Table of defect formation energy, outward shift of the neighbours and maximum shift of a host atom for oxygen vacancies

The table lists the defect formation energy, outward shift of the neighbours and maximum shift of a host atom of 9 oxygen vacancies, all calculated with MACE-MPA-0+D3(BJ) in MACE 0.3.16.

| crystal | crystal structure | defect | defect formation energy (eV) | mean outward shift of neighbours (Å) | max. shift of a host atom (Å) |
|---|---|---|---|---|---|
| ZrO2 | P4_2/nmc | O vacancy, cell of 23 atoms | 5.88 | 0.0 | 0.1 |
| Ta3NbO10 | Amm2 | O vacancy (site 1 of 6), cell of 27 atoms | 5.60 | 0.3 | 0.4 |
| SiGeO4 | Cmmm | O vacancy (next to 2 Ge and 1 Si), cell of 23 atoms | 5.43 | −0.1 | 0.2 |
| Mg2ZnCdO4 | Cm | O vacancy (site 6 of 8), cell of 31 atoms | 5.35 | 0.0 | 0.7 |
| Si2CO6 | C2 | O vacancy (site 3 of 3), cell of 35 atoms | 5.26 | −0.2 | 0.5 |
| Ga2CdO4 | spinel | O vacancy, cell of 27 atoms | 4.31 | −0.1 | 0.6 |
| Si3SnO8 | Cmmm | O vacancy (next to 1 O, 2 Si and 1 Sn), cell of 23 atoms | 4.31 | −0.2 | 0.8 |
| Li3AsO4 | Pmn2_1 | O vacancy (site 3 of 3), cell of 31 atoms | 3.58 | −0.2 | 0.3 |
| Rb2KTaO8 | I-42m | O vacancy (site 2 of 2), cell of 23 atoms | 0.22 | −1.0 | 1.0 |

The O vacancy in Rb2KTaO8 has the largest maximum shift of a host atom in the table, 1.0 Å, and the O vacancy in ZrO2 has the smallest, at 0.1 Å. Crystals with a higher defect formation energy mostly have a smaller maximum shift of a host atom. Compare the O vacancy in Mg2ZnCdO4 with the O vacancy in Li3AsO4: a higher defect formation energy for the O vacancy in Mg2ZnCdO4 (5.35 eV against 3.58 eV) comes with a larger maximum shift of a host atom (0.7 Å against 0.3 Å). The O vacancy in SiGeO4 and the O vacancy in Mg2ZnCdO4 have nearly the same defect formation energy, 5.43 eV and 5.35 eV, but clearly different maximum shifts of a host atom: 0.2 Å and 0.7 Å. Each defect is neutral. Atoms removed or added are exchanged with the pure elements, and the energies refer to this exchange.